We used Elk 10.4.9 with PBE to calculate the densities of states near the Fermi level of 8 crystals of the CsCl type, and the table summarizes what came out. Before the calculations, the structures were relaxed with a different method, PBEsol. Unlike the other columns, the mean atomic mass comes straight from the chemical formula and was not calculated.

```
crystal  DOS within 0.2 eV of the Fermi level (states/eV per atom)  mean atomic mass (u)
HfOs                                                           0.1                 184.4
TiOs                                                           0.2                 119.0
ZrOs                                                           0.2                 140.7
ZrRu                                                           0.3                  96.1
AlCu                                                           0.3                  45.3
VMn                                                            0.3                  52.9
ScRu                                                           0.9                  73.0
FeRh                                                           1.0                  79.4
```

The mean atomic mass and the density of states near the Fermi level broadly move in opposite directions: a higher mean atomic mass usually comes with a lower density of states near the Fermi level. FeRh and AlCu go against this tendency: with a mean atomic mass of 79.4 u, FeRh exceeds AlCu (45.3 u) in this respect, yet its density of states near the Fermi level, 1.0 states/eV per atom, is higher than that of AlCu, 0.3 states/eV per atom.

At one end of the range sits FeRh, whose density of states near the Fermi level is 1.0 states/eV per atom, and at the other end sits HfOs, with 0.1 states/eV per atom. Averaged over the 3 crystals that contain osmium, the density of states near the Fermi level is 0.2 states/eV per atom, whereas the remaining crystals average 0.6 states/eV per atom.